Listed below are shear modulus and transverse speed of sound for 11 crystals of space group I4/mmm that contain ruthenium. None of the values is measured, since all come from PBEsol calculations in the unnamed code.

```
crystal     shear modulus (GPa)  transverse speed of sound (km/s)
TaAl2Ru                    53.1                              2.39
NiCu2Ru                    66.6                              2.57
ThRu2Ge2                   75.3                              2.64
NiAgRu2                    81.5                              2.67
V7Ru                       60.9                              2.87
HfRu2Si2                   83.5                              2.95
AgRu3                     131.8                              3.29
ZrRu2Si2                   84.1                              3.33
Ti3Ru2                    103.3                              3.61
Al3Ru4Mo                  119.1                              3.65
Al4Co2RhRu                127.3                              4.18
```

The transverse speed of sound ranges from 2.39 km/s for TaAl2Ru to 4.18 km/s for Al4Co2RhRu. In most cases, a higher shear modulus goes with a higher transverse speed of sound. A counterexample is found in ThRu2Ge2 and V7Ru. With 75.3 GPa against 60.9 GPa, ThRu2Ge2 has the higher shear modulus. With 2.64 km/s against 2.87 km/s, its transverse speed of sound is still lower than that of V7Ru. The tendency also fails for AgRu3 and Ti3Ru2. Of the two, AgRu3 has the higher shear modulus, at 131.8 GPa, while Ti3Ru2 has 103.3 GPa. The transverse speed of sound of AgRu3, at 3.29 km/s, is lower than that of Ti3Ru2, at 3.61 km/s.